For 14 crystals of space group R3m, I calculated maximum zone-centre phonon frequency without LO shift and minimum optical phonon frequency with PET-OMat-S in UPET, and the table collects them. Keep in mind that the mean atomic mass is simply worked out from the formula.

| crystal | mean atomic mass (u) | max. phonon at Γ, no LO shift (cm⁻¹) | min. optical phonon at Γ (cm⁻¹) |
|---|---|---|---|
| Si4Ge | 37.0 | 490.7 | 64 |
| LiCoSeO | 40.2 | 414.7 | 171 |
| Ga2In5As3P4 | 75.9 | 316.8 | 28 |
| CrAgSe2 | 79.5 | 258.5 | 39 |
| Zn3Cd5Se7S | 83.9 | 269.3 | 19 |
| AlTlSeS | 85.6 | 347.9 | 38 |
| Co4AgPdSn2 | 85.9 | 198.1 | -54 |
| LiInTe2 | 94.2 | 339.0 | 21 |
| CuSnTeSe | 97.2 | 148.7 | 67 |
| Zn2Pb3Se2S3 | 100.6 | 259.6 | -37 |
| Sn4PbTe2S3 | 103.3 | 208.1 | -45 |
| CuBiSe2 | 107.6 | 176.4 | 20 |
| BaNiIr2 | 145.1 | 196.4 | 49 |
| Ta4W3 | 182.2 | 172.2 | 13 |

The highest maximum zone-centre phonon frequency without LO shift in the table belongs to Si4Ge at 490.7 cm⁻¹, and the lowest to CuSnTeSe at 148.7 cm⁻¹. Crystals with a higher maximum zone-centre phonon frequency without LO shift mostly have a lower mean atomic mass, though not in every case. Against the tendency, LiInTe2 and CrAgSe2 stand the other way round in mean atomic mass: LiInTe2 has the higher maximum zone-centre phonon frequency without LO shift (339.0 cm⁻¹ vs. 258.5 cm⁻¹), but a mean atomic mass of 94.2 u, which is higher than 79.5 u. There is also a mismatch between Zn2Pb3Se2S3 and Co4AgPdSn2. With 259.6 cm⁻¹, Zn2Pb3Se2S3 has a higher maximum zone-centre phonon frequency without LO shift than Co4AgPdSn2 at 198.1 cm⁻¹, and still the mean atomic mass of Zn2Pb3Se2S3, 100.6 u, is higher than the 85.9 u found for Co4AgPdSn2. Take Co4AgPdSn2 and BaNiIr2: almost equal in maximum zone-centre phonon frequency without LO shift, at 198.1 cm⁻¹ and 196.4 cm⁻¹, but clearly apart in mean atomic mass, at 85.9 u and 145.1 u. If you see a negative value among the phonon frequencies, it stands for an imaginary frequency. So the structure in this form is not stable. Keep in mind that some of these crystals exist only on paper, and calculations of this kind cannot tell whether each one can be made.